Mean nearest-neighbour distance and formation energy of crystals that contain hafnium

What follows are the calculated mean nearest-neighbour distance and formation energy of 8 crystals that contain hafnium. The method was PBE, and the program was CP2K 2026.2. No calculation was needed for the mean atomic mass. The chemical formula fixes it.

```
crystal            mean nearest-neighbour distance (Å)  mean atomic mass (u)  formation energy (eV/atom)
HfWO5 (Pm)                                        1.89                    63                     -2.7066
Zr2HfNbO8 (P-4m2)                                 2.07                    48                     -3.1575
HfTi2CN2 (Imm2)                                   2.15                    52                     -1.5725
HfTa2W3C6 (Pm)                                    2.18                    97                     -0.3735
Hf3Ru2 (P6_3/m)                                   2.61                   148                     -0.2638
HfTiSiGe (Pmmm)                                   2.65                    82                     -0.4550
HfSe2 (P4_2/nmc)                                  2.68                   112                     -1.0649
Hf4ZnPt (C2/m)                                    2.89                   162                     -0.4830
```

The mean nearest-neighbour distance and the mean atomic mass mostly move together. A larger mean nearest-neighbour distance usually comes with a higher mean atomic mass. Zr2HfNbO8 and HfWO5 break the pattern. The mean nearest-neighbour distance of Zr2HfNbO8, 2.07 Å, is larger than the 1.89 Å of HfWO5. Even so, its mean atomic mass is lower: 48 u against 63 u. At the top of the mean nearest-neighbour distance scale sits Hf4ZnPt, with 2.89 Å. At the bottom sits HfWO5, with 1.89 Å.